For 7 films that contain manganese, work function and maximum atomic spin moment were computed at the PBEsol level with GPAW 26.7.0, as listed below.

| crystal | crystal structure | film | work function (eV) | max. spin moment of an atom (μB) |
|---|---|---|---|---|
| LaMnAs(100) | P4/nmm | 10.0 Å | 2.66 | 2.34 |
| NbMnP(010) | Pnma | 5.4 Å | 4.44 | 2.69 |
| MnSe(001) | rock salt | 5.2 Å | 4.49 | 4.07 |
| MnNi2Se3(001) | – | 8 Å, Ni at the surface | 4.73 | 3.48 |
| MnAlGaCo(110) | – | 8 Å, Ga at the surface | 4.81 | 2.86 |
| Ta2MnB6(11-20) | – | 9 Å, Mn at the surface | 5.39 | 2.51 |
| VMnO4(100) | Cmmm | 9.4 Å | 6.35 | 2.71 |

Knowing the work function of an entry says little about its maximum atomic spin moment in this table. NbMnP(010) and MnSe(001) have nearly the same work function, 4.44 eV and 4.49 eV, but clearly different maximum atomic spin moments, 2.69 μB and 4.07 μB. The work function is largest for VMnO4(100) at 6.35 eV and smallest for LaMnAs(100) at 2.66 eV.